For 14 crystals of space group P-4m2 I calculated the band gap, isotopically pure lattice thermal conductivity at 300 K and mean nearest-neighbour distance with PBEsol, using VASP. The results are in the table.

```
crystal     band gap (eV)  lattice thermal conductivity at 300 K, single isotopes (W/(m K))  mean nearest-neighbour distance (Å)
BeCdSe2             1.477                                                              11.1                                 2.36
In3AsP2             0.211                                                              27.4                                 2.57
MgBeSe2             2.673                                                              23.6                                 2.34
Al4AsP3             1.256                                                              42.7                                 2.38
HgCdTe2             0.000                                                               2.0                                 2.82
SiC3                1.140                                                             243.6                                 1.69
Mg3HgS4             1.772                                                               4.0                                 2.46
MgCdSe2             1.420                                                               6.6                                 2.59
MgCdTe2             1.423                                                               5.1                                 2.79
MgCdS2              2.030                                                              11.2                                 2.47
Al3InP4             1.432                                                              27.9                                 2.39
ZnCdO2              0.000                                                              17.4                                 2.04
Al3InAs2P2          1.210                                                              16.3                                 2.43
MgZn3O4             1.136                                                              34.5                                 1.97
```

On the whole, the mean nearest-neighbour distance is smaller where the isotopically pure lattice thermal conductivity at 300 K is higher. In3AsP2 and BeCdSe2 go against this. In3AsP2 has the higher isotopically pure lattice thermal conductivity at 300 K of the two, 27.4 W/(m K) compared with 11.1 W/(m K), but its mean nearest-neighbour distance, 2.57 Å, is larger than the 2.36 Å of BeCdSe2.